### Computed band gaps for crystals that contain yttrium

For 11 crystals that contain yttrium, the table gives the band gaps obtained from AM05 calculations in VASP 6.6.1. Before these calculations, all structures were relaxed with PBE. Mean atomic masses in the table follow directly from the formulas and are not results of the calculations.

```
crystal	structure	mean atomic mass (u)	band gap (eV)
Y2In	P6_3/mmc	97.54	0.00
Y4BiSb3	Pm-3m	116.24	0.00
YIn4N5	Immm	61.82	0.00
YAg2	I4/mmm	101.55	0.00
YScIn	P3m1	82.89	0.00
Y2GaInN4	P-42m	52.30	0.44
Y3In2N5	R-3m	56.64	1.42
YAl5N6	C2/m	25.65	1.88
LuYSc2O6	P4/mmm	44.98	2.45
YNbSi2O8	I-4	30.50	2.70
Y2Si3N4O3	P-42_1m	30.51	2.79
```

On average, the band gap is 2.65 eV for the 3 crystals that contain oxygen and 0.47 eV for the rest. Taken over the whole table, a smaller band gap is mostly found together with a higher mean atomic mass. The tendency does not hold for Y2Si3N4O3 and YAl5N6. Of the two, Y2Si3N4O3 has the higher mean atomic mass (30.51 u against 25.65 u), while its band gap is larger: 2.79 eV against 1.88 eV.